Calculated band gaps for crystals that contain gallium

Below you'll find the band gaps of 16 crystals that contain gallium. Everything was calculated in CP2K 2026.2 at the PBE+D3(BJ) level. Before any of this, the crystal structures were relaxed using PBEsol. The mean atomic mass is fixed by the formula alone and isn't an output of the calculations.

```
crystal         structure  band gap (eV)  mean atomic mass (u)
Ga2InSb3               R3           0.00                103.26
Ga3In3As5P             Cm           0.00                 79.93
Al4Ga2Sb3As3           Cm           0.40                 69.79
Ga3In3As2P4            Cm           0.37                 68.95
GaIn3P4              P3m1           0.51                 67.26
Ga3AlAs4               Cc           0.67                 66.98
Al2GaIn2P5             Cm           1.60                 50.82
Ga2InN3              P3m1           0.54                 49.38
AlGaInN3             P3m1           0.80                 42.26
GaN           zinc blende           1.74                 41.87
AlGa2InO6              R3           2.63                 37.72
Al2GaInO6              Cm           2.84                 33.45
ZnAlGaO4             Imma           3.20                 32.30
GaAlN2             Pmc2_1           3.04                 31.18
GaAlN2             Pmn2_1           3.00                 31.18
Al3GaO6                Cm           3.89                 24.67
```

- The 4 crystals that contain oxygen have a mean band gap of 3.14 eV, the rest 1.06 eV.
- Band gap and mean atomic mass mostly pull in opposite directions in this table.
- ZnAlGaO4 and GaAlN2 (Pmn2_1) don't follow the trend. The band gap of ZnAlGaO4 is 3.20 eV, that of GaAlN2 (Pmn2_1) 3.00 eV, yet ZnAlGaO4 has the higher mean atomic mass: 32.30 u against 31.18 u.